Calculated values of densities of states near the Fermi level follow for 7 crystals that contain germanium. Method: PBE. Program: GPAW. The crystal structures were relaxed beforehand with PBEsol. Note on the mass column: it is taken from the formula and was not calculated.

| crystal | structure | DOS within 0.2 eV of the Fermi level (states/eV per atom) | mean atomic mass (u) |
|---|---|---|---|
| CeFeCoGe2 | I-4m2 | 1.04 | 80 |
| CoNiSiGe | P2_1 | 0.44 | 55 |
| NiIrGe | P4/nmm | 0.89 | 108 |
| Si3Ge2SnC2 | Cm | 0.24 | 47 |
| GeSn | Pmma | 0.09 | 96 |
| PdPt5Ge3 | Amm2 | 0.23 | 144 |
| Ta4GeC3 | P-43m | 0.36 | 104 |

No clear link between the mean atomic mass and the density of states near the Fermi level appears in these results. The density of states near the Fermi level ranges from 0.09 states/eV per atom for GeSn to 1.04 states/eV per atom for CeFeCoGe2.